Crystals that contain fluorine: electronic permittivity and Debye temperature

This table collects the calculated electronic permittivity and Debye temperature of 10 crystals that contain fluorine. All values come from PBEsol calculations carried out in the unnamed plane-wave code.

| crystal | structure | electronic relative permittivity | elastic Debye temperature (K) |
|---|---|---|---|
| RbCdF3 | cubic perovskite | 2.5 | 287 |
| KZnF3 | cubic perovskite | 2.4 | 422 |
| Cs2PtH3F3 | Fmm2 | 2.6 | 149 |
| In2SiF6 | Fm-3m | 3.0 | 130 |
| Mg3ZnF8 | Immm | 2.2 | 533 |
| LaLuF6 | P2/m | 2.5 | 324 |
| Cs2LiGaH4F2 | C2/m | 3.2 | 237 |
| Sr2Cu2SeSF2 | P4mm | 5.8 | 325 |
| Sc2InF9 | Cmmm | 2.2 | 467 |
| LuSc2F9 | Cmmm | 2.2 | 432 |

The electronic permittivities and Debye temperatures broadly run in opposite directions: crystals with a higher electronic permittivity mostly show a lower Debye temperature. Sr2Cu2SeSF2 is an exception: its electronic permittivity is higher than that of Cs2PtH3F3 (5.8 against 2.6), yet its Debye temperature is higher (325 K against 149 K). At 533 K, the Debye temperature of Mg3ZnF8 is the highest in the table. The Debye temperature of In2SiF6, at 130 K, is the lowest.